### Calculated energy above the bulk, mean nearest-neighbour distance and layer spacing of sheets that contain selenium

For 8 sheets that contain selenium, the table lists energy above the bulk, mean nearest-neighbour distance and layer spacing. These are calculated values, obtained with SevenNet-l3i5+D3(BJ) in SevenNet.

| crystal | form | energy above the bulk (J/m²) | mean nearest-neighbour distance (Å) | layer spacing (Å) |
|---|---|---|---|---|
| Sb4Se3S3 | 2 layers | 0.488 | 2.605 | 5.857 |
| ZrHfSe2S2 | 2 layers | 0.438 | 2.587 | 5.978 |
| ZrHf2Se6 | 3 layers | 0.449 | 2.674 | 6.141 |
| ZrSe2 | 2 layers | 0.461 | 2.695 | 6.149 |
| As2Se3 | 3 layers | 0.442 | 2.531 | 6.610 |
| Ga2SeS | 3 layers | 0.306 | 2.412 | 7.826 |
| GaSe | 4 layers | 0.320 | 2.461 | 7.976 |
| GaInSe2 | 3 layers | 0.301 | 2.564 | 8.152 |

Of all the crystals here, GaInSe2 has the largest layer spacing (8.152 Å) and Sb4Se3S3 the smallest (5.857 Å). Broadly, the higher the energy above the bulk, the smaller the layer spacing, though the rule is not strict. ZrSe2 has a higher energy above the bulk than ZrHfSe2S2 (0.461 J/m² against 0.438 J/m²), but its layer spacing, 6.149 Å, is larger than that of ZrHfSe2S2, 5.978 Å.